The table lists Grüneisen parameter, entropy at 298 K and mean nearest-neighbour distance for 6 crystals of space group P-43m that contain selenium, calculated with PBEsol in Quantum ESPRESSO 7.5.

| crystal | Grüneisen parameter at 300 K | entropy at 298 K (J/(K·mol of atoms)) | mean nearest-neighbour distance (Å) |
|---|---|---|---|
| Cd4Te3Se | 0.5 | 46.5 | 2.7214 |
| Cd4TeSe3 | 0.5 | 44.3 | 2.6674 |
| Cd3HgSe4 | 0.4 | 44.9 | 2.6397 |
| Cu3AsSe4 | 0.9 | 38.5 | 2.3727 |
| Zn3BeSe4 | 0.8 | 32.5 | 2.3195 |
| ZnBe3Se4 | 0.9 | 25.2 | 2.2614 |

The entropy at 298 K and the mean nearest-neighbour distance tend to rise together: a higher entropy at 298 K usually comes with a larger mean nearest-neighbour distance. Compare Cd3HgSe4 with Cd4TeSe3. With 44.9 J/(K·mol of atoms), Cd3HgSe4 has a higher entropy at 298 K than Cd4TeSe3 (44.3 J/(K·mol of atoms)), and still its mean nearest-neighbour distance of 2.6397 Å is smaller than that of Cd4TeSe3, which is 2.6674 Å. No crystal here exceeds the entropy at 298 K of Cd4Te3Se, which is 46.5 J/(K·mol of atoms), and none falls below that of ZnBe3Se4, which is 25.2 J/(K·mol of atoms). The 3 crystals that contain cadmium have a mean entropy at 298 K of 45.2 J/(K·mol of atoms). The others average 32.1 J/(K·mol of atoms).